The table lists the volume per atom, density and maximum atomic spin moment of 20 crystals of space group Pmmm, calculated with PBE in VASP 6.6.1. The mean atomic mass is not a calculated result. It follows directly from the formula. Not all of these crystals are necessarily possible to make, and calculations of this kind cannot decide this. Some exist only on paper.

| crystal | volume per atom (Å³) | density (g/cm³) | max. spin moment of an atom (μB) | mean atomic mass (u) |
|---|---|---|---|---|
| MnPdPtRu | 14.4 | 13.18 | 3.31 | 114 |
| Al2Ni3Pt3 | 13.3 | 12.76 | 0.39 | 102 |
| Fe3W2MoGe2 | 14.0 | 11.53 | 2.27 | 97 |
| MnFeCo2Ni2Pt2 | 12.6 | 12.12 | 3.36 | 92 |
| MnNi2Pt | 12.8 | 11.89 | 3.47 | 92 |
| FeCoNiPd | 12.3 | 9.43 | 2.90 | 70 |
| MnCoNiPd | 12.7 | 9.12 | 3.40 | 70 |
| Ni7Pd | 11.5 | 9.33 | 0.68 | 65 |
| V12AlSn3 | 14.9 | 6.90 | 0.00 | 62 |
| FeNi3 | 11.1 | 8.68 | 2.75 | 58 |
| TaNbVMoS8 | 19.4 | 4.84 | 0.91 | 56 |
| HfTiWMoO8 | 11.7 | 7.49 | 1.42 | 53 |
| AlCo2Ni | 11.4 | 7.41 | 1.12 | 51 |
| HfTi2TaO8 | 11.6 | 6.94 | 0.26 | 49 |
| BaSrMnCoO5 | 13.2 | 5.85 | 3.10 | 47 |
| ZrVN2 | 10.9 | 6.49 | 1.76 | 43 |
| TaV3O8 | 10.7 | 5.99 | 1.37 | 38 |
| CaFeO2 | 12.0 | 4.42 | 3.47 | 32 |
| MgFeO2 | 9.8 | 4.74 | 3.40 | 28 |
| ScCrB4 | 8.7 | 4.44 | 1.30 | 23 |

Of all entries, TaNbVMoS8 has the largest volume per atom (19.4 Å³) and ScCrB4 the smallest volume per atom (8.7 Å³). Compared pair by pair, the crystal whose volume per atom is larger usually has the higher mean atomic mass too. BaSrMnCoO5 and Ni7Pd go against this tendency. BaSrMnCoO5 has the larger volume per atom (13.2 Å³ against 11.5 Å³), yet its mean atomic mass is lower: 47 u against 65 u. Averaged over the 3 crystals that contain molybdenum, the volume per atom is 15.0 Å³. For the rest it is 12.0 Å³.